# Fermi velocity and volume per atom of crystals of space group P-4m2

For 11 crystals of space group P-4m2, Fermi velocity and volume per atom were computed. The method was PBEsol, and the program was Quantum ESPRESSO 7.5. The table shows the results.

| crystal | mean Fermi velocity (×10⁵ m/s) | volume per atom (Å³) |
|---|---|---|
| Cu2NF | 3.608 | 11.4 |
| TiAlN2 | 3.137 | 11.3 |
| GeSnPb2 | 6.906 | 34.7 |
| CdCuO2 | 4.851 | 11.7 |
| SiPb3 | 6.271 | 35.0 |
| HfMoC2 | 3.941 | 13.9 |
| WSiC2 | 4.002 | 11.7 |
| GaSbAs2 | 5.491 | 27.4 |
| Ge2SnC | 5.610 | 19.3 |
| Ga2SbN | 6.533 | 18.4 |
| Pt2IN | 2.587 | 18.3 |

Crystals with a higher Fermi velocity mostly have a larger volume per atom as well. CdCuO2 and Pt2IN break the trend. The Fermi velocity is higher for CdCuO2 (4.851 ×10⁵ m/s) than for Pt2IN (2.587 ×10⁵ m/s). The volume per atom is smaller for CdCuO2 (11.7 Å³) than for Pt2IN (18.3 Å³). Ga2SbN and GaSbAs2 likewise do not follow the tendency. For Ga2SbN, the Fermi velocity is 6.533 ×10⁵ m/s. For GaSbAs2, it is 5.491 ×10⁵ m/s. The volume per atom is 18.4 Å³ for Ga2SbN and 27.4 Å³ for GaSbAs2. So Ga2SbN has the higher Fermi velocity, but its volume per atom is smaller.